**Overview of minimum direct gap and formation energy for crystals that contain lead**

You'll find 13 crystals that contain lead listed below together with their minimum direct gap and formation energy, each calculated with PBEsol using SIESTA 5.4.2.

```
crystal               minimum direct gap (eV)  formation energy (eV/atom)
CsRbPb2I6 (P4/mmm)                      1.183                       −1.27
GePb4Te4Se (R3m)                        0.545                       −0.36
Cd2SnPb2S5 (R3m)                        0.499                       −0.61
Cs4CdPb3Br12 (Im-3m)                    2.305                       −1.54
Zr2Pb3O7 (I4/mmm)                       2.018                       −2.33
ScTaPb2O6 (P4/mmm)                      1.882                       −2.51
HgPb2S3 (P3m1)                          0.661                       −0.32
SnPb3Te2Se2 (C2/m)                      0.284                       −0.46
Zn4PbS5 (R3m)                           1.101                       −0.68
ZnPbSe2 (P6_3mc)                        1.500                       −0.40
SrHf2PbO6 (Pmm2)                        3.367                       −3.14
ZrAl2PbO6 (P4/mmm)                      2.624                       −2.68
Si5PbN8 (F-43m)                         2.428                       −0.86
```

The formation energy ranges from −3.14 eV/atom for SrHf2PbO6 up to −0.32 eV/atom for HgPb2S3. If you compare two crystals, the one with the higher formation energy usually has the smaller minimum direct gap. There are exceptions, such as HgPb2S3 compared with SnPb3Te2Se2. The formation energy is higher for HgPb2S3, at −0.32 eV/atom rather than −0.46 eV/atom, and yet the minimum direct gap is larger, at 0.661 eV rather than 0.284 eV. If you take the 4 crystals that contain oxygen, their mean formation energy comes to −2.67 eV/atom, against −0.72 eV/atom for the remainder.